A table of band gaps for crystals that contain sodium

For 7 crystals that contain sodium, the band gaps were calculated with WC using FLEUR, and the results are given below. The calculations used crystal structures that had been relaxed beforehand with r2SCAN. The column for mean atomic mass follows from the formula of each crystal and does not depend on the calculations.

| crystal | structure | mean atomic mass (u) | band gap (eV) |
|---|---|---|---|
| NaPt3B | P6/mmm | 124 | 0.000 |
| Na2HgI4 | I-4 | 108 | 2.226 |
| NaAgAs | P6_3/mmc | 69 | 0.000 |
| NaSr2SiBr | P4mm | 61 | 0.000 |
| NaLaTi2O6 | P4/mmm | 35 | 1.952 |
| NaNbO3 | R-3 | 33 | 4.118 |
| NaF | rock salt | 21 | 6.468 |

As a tendency, the mean atomic mass decreases as the band gap increases, so crystals with a larger band gap mostly show a lower mean atomic mass. Na2HgI4 goes against this tendency: its band gap is larger than that of NaSr2SiBr (2.226 eV against 0.000 eV), yet its mean atomic mass is higher (108 u against 61 u).